For this report, 6 crystals of space group P-4m2 were studied. Their density of states near the Fermi level and maximum atomic spin moment, as calculated with LDA in the unnamed plane-wave code, are shown in the table. It should be said that the mean atomic mass is taken from the formula and not from the calculations. Calculations of this kind say nothing about whether all of these crystals can be made, and a few of them are known only on paper.

| crystal | DOS within 0.2 eV of the Fermi level (states/eV per atom) | mean atomic mass (u) | max. spin moment of an atom (μB) |
|---|---|---|---|
| HfVO4 | 0.31 | 49 | 0.817 |
| Cr2SeO | 0.57 | 50 | 2.137 |
| MnTlCuN2 | 0.63 | 70 | 1.517 |
| V3Fe3Co2 | 1.13 | 55 | 2.018 |
| MnCoNi3Pt3 | 1.43 | 109 | 2.818 |
| MnCoNi3Pd3 | 1.49 | 76 | 2.964 |

- The largest maximum atomic spin moment is found for MnCoNi3Pd3 and the smallest for HfVO4, with values of 2.964 μB and 0.817 μB.
- On the whole, the maximum atomic spin moment tends to be larger where the density of states near the Fermi level is higher.
- MnTlCuN2 departs from this tendency: its density of states near the Fermi level is higher than that of Cr2SeO (0.63 states/eV per atom against 0.57 states/eV per atom), yet its maximum atomic spin moment is smaller (1.517 μB against 2.137 μB).
- For the crystals that contain cobalt, 3 in total, the mean maximum atomic spin moment is 2.600 μB. For the rest it is 1.490 μB.